**Crystals of space group P4/mmm that contain palladium: minimum optical phonon frequency, lattice parameter c, maximum zone-centre phonon frequency without LO shift and mean nearest-neighbour distance**

Each row of the table is one of 6 crystals of space group P4/mmm that contain palladium. The columns give the minimum optical phonon frequency, lattice parameter c, maximum zone-centre phonon frequency without LO shift and mean nearest-neighbour distance. These are results of PET-MAD-S 1.6 calculations in UPET.

| crystal | min. optical phonon at Γ (cm⁻¹) | c (Å) | max. phonon at Γ, no LO shift (cm⁻¹) | mean nearest-neighbour distance (Å) |
|---|---|---|---|---|
| K2PdF4 | 112.5 | 3.382 | 524.5 | 2.197 |
| ZnPd | 178.3 | 3.249 | 199.5 | 2.633 |
| AuPd | 129.4 | 3.871 | 180.7 | 2.822 |
| InAuPd2 | 84.3 | 3.825 | 173.9 | 2.833 |
| InAu2Pd | 60.4 | 4.319 | 154.7 | 2.848 |
| LaPd2Sn | −43.3 | 3.841 | 148.9 | 3.045 |

- The maximum zone-centre phonon frequency without LO shift ranges from 148.9 cm⁻¹ for LaPd2Sn to 524.5 cm⁻¹ for K2PdF4.
- Sort the crystals by maximum zone-centre phonon frequency without LO shift and by mean nearest-neighbour distance. One order is the exact reverse of the other.
- Take the 3 crystals that contain gold. Their maximum zone-centre phonon frequencies without LO shift average 169.8 cm⁻¹. The remaining crystals average 291.0 cm⁻¹.

Check the phonon table for negative frequencies. Each one stands for an imaginary frequency. Their presence means that this form of the structure is not stable.